### Defect formation energy, maximum shift of a host atom and outward shift of the neighbours for point defects in crystals that contain phosphorus

Each of the 6 point defects in crystals that contain phosphorus below appears with its defect formation energy, maximum shift of a host atom and outward shift of the neighbours, computed with PBEsol+D3(BJ) in GPAW 26.7.0.

```
crystal     crystal structure                                                      defect  defect formation energy (eV)  max. shift of a host atom (Å)  mean outward shift of neighbours (Å)
Al3BAs2P2                P3m1  Al-on-As antisite (next to 1 Al and 3 B), cell of 32 atoms                          1.99                          0.091                                   0.1
GaP               zinc blende                          P-on-Ga antisite, cell of 32 atoms                          2.05                          0.020                                   0.0
Ga5InAs4P2                 Pm                  As vacancy (site 1 of 4), cell of 23 atoms                          2.64                          0.801                                  -0.2
Ga2AsP                    R3m                                 P vacancy, cell of 27 atoms                          3.44                          0.825                                  -0.3
Ga5BP6                   P3m1            B-on-Ga antisite (site 2 of 5), cell of 36 atoms                          0.50                          0.327                                  -0.3
Ga6As5P                  P3m1                  As vacancy (site 5 of 5), cell of 35 atoms                          2.98                          0.615                                  -0.4
```

The defect formation energy ranges from 0.50 eV for the B-on-Ga antisite in Ga5BP6 to 3.44 eV for the P vacancy in Ga2AsP. On the whole, the defect formation energy follows the maximum shift of a host atom, with a larger maximum shift of a host atom usually accompanied by a higher defect formation energy. One case against the tendency: the B-on-Ga antisite in Ga5BP6, with a larger maximum shift of a host atom than the P-on-Ga antisite in GaP (0.327 Å against 0.020 Å), has a defect formation energy of 0.50 eV, which is lower than the 2.05 eV of the P-on-Ga antisite in GaP.

Each defect is neutral, and its energy is given for atoms exchanged with the pure elements.